For 15 aluminium-doped crystals that contain gallium we computed the substitution energy and distance to the site's neighbours with MACE-MPA-0 in MACE 0.3.16, and the results are collected in the table.

```
crystal	crystal structure	defect	substitution energy (eV)	mean distance to neighbours (Å)
Ga	Cmce	Al-doped, cell of 32 atoms	0.1	2.7235
Ga2InAu2	P6_3/mmc	Al-doped, cell of 30 atoms	0.0	2.7422
GaN	wurtzite	Al-doped, cell of 48 atoms	-1.9	1.9132
GaAg3	Cu3Au type	Al-doped, cell of 32 atoms	-0.1	2.8996
GaHg2PtPb2	R-3m	Al-doped, cell of 24 atoms	0.2	2.9062
Ga3AsP2	P3m1	Al-doped, cell of 24 atoms	-0.4	2.3984
Ta3BeGa	Cmmm	Al-doped, cell of 30 atoms	0.2	2.6945
Li2GaAu	F-43m	Al-doped, cell of 32 atoms	0.1	2.6935
Sc4GaN5	R-3m	Al-doped, cell of 40 atoms	-2.1	2.1302
ZnGa2S4	–	Al-doped, sheet, cell of 28 atoms	-1.7	2.4409
GaAs	wurtzite	Al-doped, cell of 48 atoms	-0.3	2.4771
MgScGaO4	R3m	Al-doped, cell of 28 atoms	-0.5	1.8122
GaFeCo2	Heusler	Al-doped, cell of 32 atoms	-0.4	2.4775
GaCo3	P6_3/mmc	Al-doped, cell of 24 atoms	-0.5	2.5401
BaLaGaO4	P2_12_12_1	Al-doped, cell of 28 atoms	-2.8	1.7899
```

Among these crystals, Al-doped BaLaGaO4 has the smallest distance to the site's neighbours, 1.7899 Å, while Al-doped GaHg2PtPb2 has the largest distance to the site's neighbours, 2.9062 Å. If you compare two crystals from the table, the one with the higher substitution energy usually also has the larger distance to the site's neighbours. The tendency does not hold for Al-doped Ta3BeGa and Al-doped GaAg3. The substitution energy of Al-doped Ta3BeGa is higher, 0.2 eV compared with -0.1 eV, but its distance to the site's neighbours, 2.6945 Å, is smaller than that of Al-doped GaAg3, 2.8996 Å.

The defect energies are for neutral defects, with atoms exchanged with the pure elements.